### Computed formation energy, volume per atom and density of crystals that contain selenium

Using GPAW with PBEsol, we calculated the formation energy, volume per atom and density of 11 crystals that contain selenium. Here are the numbers.

```
crystal	structure	formation energy (eV/atom)	volume per atom (Å³)	density (g/cm³)
GaInTl2Se4	P2/m	-0.4347	24.942	7.57
WSnTeSe3	C2/m	-0.2279	27.196	6.79
Ge2Bi2Te3SeS	Cm	-0.1514	28.806	6.77
TiSe	CsCl type	-0.9594	15.727	6.70
VTl3SeS3	R3m	-0.5522	26.182	6.65
VMoSe4	Pc	-0.3489	19.702	6.50
Ga2Se3	R-3c	-0.4394	21.330	5.86
Ga3SbTe3Se3	Cm	-0.2829	27.653	5.71
W3MoSe12	P4mm	0.2177	32.307	5.12
As2Se5	Fdd2	0.0155	29.348	4.40
LiScSe2	P-6m2	-1.4130	23.596	3.69
```

The formation energy is highest for W3MoSe12 (0.2177 eV/atom) and lowest for LiScSe2 (−1.4130 eV/atom). On the whole, the volume per atom goes up with the formation energy: where the formation energy is higher, the volume per atom is mostly larger too. For VMoSe4 against VTl3SeS3 it works the other way: the higher formation energy belongs to VMoSe4 (−0.3489 eV/atom against −0.5522 eV/atom), but the volume per atom of VMoSe4 is smaller (19.702 Å³ against 26.182 Å³).

One limit to keep in mind: calculations of this kind do not show whether a crystal can be made, and some of these exist only on paper.